Using SIESTA with WC, I calculated the density, formation energy and volume per atom of 10 crystals of space group P-6m2, and these are the values. The mean atomic mass is not a calculated result but follows from the formula.

| crystal | density (g/cm³) | formation energy (eV/atom) | mean atomic mass (u) | volume per atom (Å³) |
|---|---|---|---|---|
| CdNi4Ge | 9.332 | -0.0324 | 70 | 12.451 |
| GaCu6Sn | 9.070 | -0.0400 | 71 | 13.038 |
| BaYMg4 | 3.168 | -0.0643 | 54 | 28.256 |
| CaYMg4 | 2.388 | -0.1063 | 38 | 26.215 |
| TaCo6W | 13.104 | -0.2023 | 90 | 11.379 |
| Co7Si4 | 7.151 | -0.4083 | 48 | 11.080 |
| CaLiSn | 3.773 | -0.6390 | 55 | 24.313 |
| Nb6AlSiC4 | 6.980 | -0.6556 | 55 | 13.095 |
| Ba6AgBiN2 | 6.002 | -0.7720 | 117 | 32.338 |
| Ca3SiTe | 3.123 | -0.8440 | 55 | 29.346 |

The highest density I found is that of TaCo6W (13.104 g/cm³). The lowest density is that of CaYMg4 (2.388 g/cm³). Crystals with a larger volume per atom mostly have a lower density. One exception is Ba6AgBiN2: its volume per atom is larger than that of CaYMg4 (32.338 Å³ against 26.215 Å³), yet its density is higher (6.002 g/cm³ against 2.388 g/cm³). The higher density of Ba6AgBiN2 comes from its heavier atoms. On average they weigh 117 u, compared with 38 u for CaYMg4, and this outweighs the larger volume per atom of Ba6AgBiN2. CdNi4Ge and Co7Si4 are a further exception: CdNi4Ge has the larger volume per atom (12.451 Å³ against 11.080 Å³), yet its density is higher than that of Co7Si4 (9.332 g/cm³ against 7.151 g/cm³). Heavier atoms explain why CdNi4Ge is denser than Co7Si4. Its mean atomic mass of 70 u, against 48 u, more than makes up for its larger volume per atom. Averaged over the 3 crystals that contain calcium, the density is 3.095 g/cm³, against 7.830 g/cm³ for the rest.